### Calculated formation energy, volume per atom and density for crystals that contain cobalt

This page collects the calculated formation energy, volume per atom and density of 7 crystals that contain cobalt, obtained with PBEsol in VASP.

```
crystal	structure	formation energy (eV/atom)	volume per atom (Å³)	density (g/cm³)
Mg11Co2	I-43m	0.064	18.97	2.6
Cs6ZnCoCl10	I-42m	-1.699	33.05	3.6
Al2CoRu	P4mm	-0.613	12.31	7.2
CoNi3B4	Pm	-0.340	7.79	7.4
FeCoGe2	P2_1	-0.254	12.06	9.0
FeCoBi2O6	R3	-1.228	11.40	9.2
Co3Cu	Cmmm	0.123	10.61	9.4
```

In most cases, a crystal with a higher density has a smaller volume per atom. Not all crystals follow this. FeCoBi2O6 has a higher density than CoNi3B4 (9.2 g/cm³ against 7.4 g/cm³) but a larger volume per atom (11.40 Å³ against 7.79 Å³). Although the volume per atom of FeCoBi2O6 is larger, its mean atomic mass of 62.87 u against 34.78 u for CoNi3B4 more than makes up for it, so FeCoBi2O6 is the denser of the two. The highest density belongs to Co3Cu at 9.4 g/cm³, the lowest density to Mg11Co2 at 2.6 g/cm³.